I ran PBE calculations in CP2K 2026.2 for 7 crystals of space group P4/mmm that contain nitrogen, and the table gives their density, density of states near the Fermi level and mean nearest-neighbour distance. The mean atomic mass column is derived from the formulas, not from the calculations.

```
crystal   density (g/cm³)  DOS within 0.2 eV of the Fermi level (states/eV per atom)  mean nearest-neighbour distance (Å)  mean atomic mass (u)
Mg6Zn2CN            2.957                                                       0.32                                2.363                    30
NbSiCN              5.730                                                       0.49                                2.190                    37
VMoN2               7.563                                                       0.87                                2.123                    44
CsWN2F              8.003                                                       0.41                                2.238                    73
LuTiN2              9.044                                                       0.33                                2.247                    63
TaNbN2             11.713                                                       0.41                                2.200                    75
Ta2CN              14.878                                                       0.36                                2.211                    97
```

At the top of the mean nearest-neighbour distance range is Mg6Zn2CN with 2.363 Å, and at the bottom is VMoN2 with 2.123 Å. Crystals with a higher density of states near the Fermi level mostly have a smaller mean nearest-neighbour distance. The tendency does not hold for CsWN2F and Ta2CN. With 0.41 states/eV per atom against 0.36 states/eV per atom, CsWN2F has the higher density of states near the Fermi level, but its mean nearest-neighbour distance, 2.238 Å, is larger than that of Ta2CN, 2.211 Å. Densities from PBE are usually slightly too low, because the volumes are slightly larger than measured.